Distance to the site's neighbours and gap between filled and empty levels in manganese-doped crystals, calculated values

Listed below are 8 manganese-doped crystals with their distance to the site's neighbours and gap between filled and empty levels, all calculated in the unnamed plane-wave code with PBEsol.

<table>
<tr><th>crystal</th><th>crystal structure</th><th>defect</th><th>mean distance to neighbours (Å)</th><th>gap between filled and empty levels (eV)</th></tr>
<tr><td>B</td><td>R-3m</td><td>Mn-doped, cell of 48 atoms</td><td>2.0748</td><td>0.388</td></tr>
<tr><td>Al2Ru</td><td>Fddd</td><td>Mn-doped, cell of 48 atoms</td><td>2.6007</td><td>0.000</td></tr>
<tr><td>CdTe</td><td>P3_121</td><td>Mn-doped, cell of 24 atoms</td><td>2.7159</td><td>0.027</td></tr>
<tr><td>Mg2PN3</td><td>Cmc2_1</td><td>Mn-doped, cell of 48 atoms</td><td>2.0995</td><td>1.717</td></tr>
<tr><td>CaF2</td><td>fluorite</td><td>Mn-doped, cell of 24 atoms</td><td>2.2784</td><td>3.526</td></tr>
<tr><td>Si3N4</td><td>P31c</td><td>Mn-doped, cell of 56 atoms</td><td>1.8444</td><td>0.295</td></tr>
<tr><td>PbTe</td><td>rock salt</td><td>Mn-doped, cell of 32 atoms</td><td>2.9725</td><td>0.575</td></tr>
<tr><td>Ge</td><td>P6_3/mmc</td><td>Mn-doped, cell of 48 atoms</td><td>2.3889</td><td>0.000</td></tr>
</table>

The gap between filled and empty levels and the distance to the site's neighbours vary here without a clear connection. The distance to the site's neighbours ranges from 1.8444 Å for Mn-doped Si3N4 to 2.9725 Å for Mn-doped PbTe.